### On the minimum direct gap and ionisation energy of films with (111) faces

For 9 films with (111) faces, the minimum direct gap and ionisation energy were calculated with HSE06@PBE in GPAW, and the results are collected in the following table. Prior to these calculations, the structures had been relaxed with r2SCAN.

```
crystal        crystal structure              film  minimum direct gap (eV)  ionisation energy (eV)
CaF2(111)               fluorite            12.6 Å                     9.00                    9.86
CaCl2(111)              fluorite             7.6 Å                     6.82                    8.34
Cs2SnCl6(111)              Fm-3m            11.9 Å                     4.20                    7.80
C(111)                   diamond  16.5 Å, H-capped                     3.25                    3.97
Cs2ZrI6(111)               Fm-3m            20.0 Å                     3.12                    6.19
K2Te(111)           antifluorite            19.0 Å                     2.81                    4.04
K2PtBr6(111)               Fm-3m             5.8 Å                     2.67                    7.08
Mg3P2(111)                 Pn-3m             6.9 Å                     2.11                    4.61
Mg2Si(111)          antifluorite            14.6 Å                     1.76                    3.52
```

The highest ionisation energy in the table is found for CaF2(111) (9.86 eV), and the lowest ionisation energy for Mg2Si(111) (3.52 eV). The minimum direct gap and the ionisation energy are broadly related in the same sense, a larger minimum direct gap usually going with a higher ionisation energy. Comparison of C(111) with K2PtBr6(111) shows a departure from this pattern. The minimum direct gap of C(111) is larger (3.25 eV compared with 2.67 eV), whereas its ionisation energy is lower (3.97 eV compared with 7.08 eV).